Electron affinity and band gap of films with (010) faces

Below are 13 films with (010) faces. For each one the electron affinity and band gap were calculated with HSE06@PBE, using GPAW. All structures were first relaxed. This was done with r2SCAN.

```json
[
  {"crystal": "YGaIn2N4(010)", "crystal structure": "Cm", "film": "7.1 Å", "electron affinity (eV)": 3.377, "band gap (eV)": 1.87},
  {"crystal": "PbSnS2(010)", "crystal structure": "Amm2", "film": "8.2 Å", "electron affinity (eV)": 3.853, "band gap (eV)": 1.72},
  {"crystal": "RbO(010)", "crystal structure": "Immm", "film": "11.9 Å", "electron affinity (eV)": 1.227, "band gap (eV)": 2.68},
  {"crystal": "BiSI(010)", "crystal structure": "Pnma", "film": "6.2 Å", "electron affinity (eV)": 3.797, "band gap (eV)": 2.34},
  {"crystal": "LaTaO4(010)", "crystal structure": "P2/c", "film": "5.7 Å", "electron affinity (eV)": 1.559, "band gap (eV)": 6.38},
  {"crystal": "Y2Si2O7(010)", "crystal structure": "P2_1/c", "film": "16.2 Å", "electron affinity (eV)": 1.836, "band gap (eV)": 5.90},
  {"crystal": "Al4SbAs3(010)", "crystal structure": "Cm", "film": "8.2 Å", "electron affinity (eV)": 3.899, "band gap (eV)": 1.68},
  {"crystal": "ZrHfO4(010)", "crystal structure": "Pc", "film": "15.1 Å", "electron affinity (eV)": 2.894, "band gap (eV)": 5.31},
  {"crystal": "Si3Sn(010)", "crystal structure": "Fmm2", "film": "4.8 Å, H-capped", "electron affinity (eV)": 3.655, "band gap (eV)": 1.66},
  {"crystal": "Mg3ZnCd2Te6(010)", "crystal structure": "Cm", "film": "20.4 Å", "electron affinity (eV)": 3.565, "band gap (eV)": 2.35},
  {"crystal": "NbAlO4(010)", "crystal structure": "Pbcn", "film": "16.9 Å", "electron affinity (eV)": 3.321, "band gap (eV)": 4.66},
  {"crystal": "Al2Ga2AsP3(010)", "crystal structure": "Cm", "film": "7.9 Å", "electron affinity (eV)": 3.906, "band gap (eV)": 1.98},
  {"crystal": "Ga3InAs2P2(010)", "crystal structure": "Cm", "film": "10.0 Å", "electron affinity (eV)": 3.953, "band gap (eV)": 1.53}
]
```

Sort the crystals by band gap. The electron affinity then mostly falls. So a larger band gap tends to mean a smaller electron affinity. The trend has exceptions. One is Al2Ga2AsP3(010). Its band gap is 1.98 eV, above the 1.66 eV of Si3Sn(010). But its electron affinity, 3.906 eV, is larger than the 3.655 eV of Si3Sn(010). Of all the crystals, Ga3InAs2P2(010) has the largest electron affinity. It is 3.953 eV. At the other end stands RbO(010), with 1.227 eV. Take the 5 crystals that contain oxygen. Their electron affinity is 2.167 eV on average. The remaining crystals average 3.751 eV.